# Table of density and mean nearest-neighbour distance for crystals that contain titanium

This table gives calculated density and mean nearest-neighbour distance for 17 crystals that contain titanium. The calculations used LDA and were run in Quantum ESPRESSO. Measured volumes are usually a little larger than those from LDA, so its densities are slightly too high.

```
crystal    structure  density (g/cm³)  mean nearest-neighbour distance (Å)
Ti3RuOs2       P-3m1           12.391                               2.6248
TiTaCu2         Pmmm           10.857                               2.6352
TiAlAgIr       F-43m           10.652                               2.6675
TiNbCo4        F-43m            8.973                               2.4339
HfTiAsC       P4/mmm            8.854                               2.3685
TiNb2WC4        P3m1            7.994                               2.0670
Hf2Ti7          Amm2            7.548                               2.6436
TiRuO3           R3c            6.710                               1.9525
La2ScTiO6     P4/mmm            6.364                               2.1132
Ti4CN3         Pm-3m            5.526                               2.0970
Ti2VC3        I4/mmm            5.450                               2.0723
LaTiSi2       Pmn2_1            5.379                               2.5921
Mg2HfTiO6      Fm-3m            5.216                               2.0762
ZrTiSi4         Pmmn            4.692                               2.5082
CaTiN2         I-42d            3.553                               2.0171
TiO2            Pnma            2.740                               1.8106
Li8TiO6       P6_3cm            2.455                               1.8713
```

Values of the density extend from 12.391 g/cm³ in the case of Ti3RuOs2 to 2.455 g/cm³ in the case of Li8TiO6. Crystals with a higher density generally have a larger mean nearest-neighbour distance as well. The tendency does not hold for TiNb2WC4 and ZrTiSi4: TiNb2WC4 has the higher density of the two, 7.994 g/cm³ against 4.692 g/cm³, but its mean nearest-neighbour distance, 2.0670 Å, is smaller than that of ZrTiSi4, 2.5082 Å. A further exception is TiRuO3, whose density of 6.710 g/cm³ is higher than the 5.379 g/cm³ of LaTiSi2, yet whose mean nearest-neighbour distance of 1.9525 Å is smaller than that of LaTiSi2 (2.5921 Å). Ti2VC3 and LaTiSi2 have nearly the same density (5.450 g/cm³ and 5.379 g/cm³), but their mean nearest-neighbour distance differs clearly: 2.0723 Å against 2.5921 Å. For the 5 crystals that contain oxygen, the mean density comes to 4.697 g/cm³, whereas the other crystals average 7.656 g/cm³.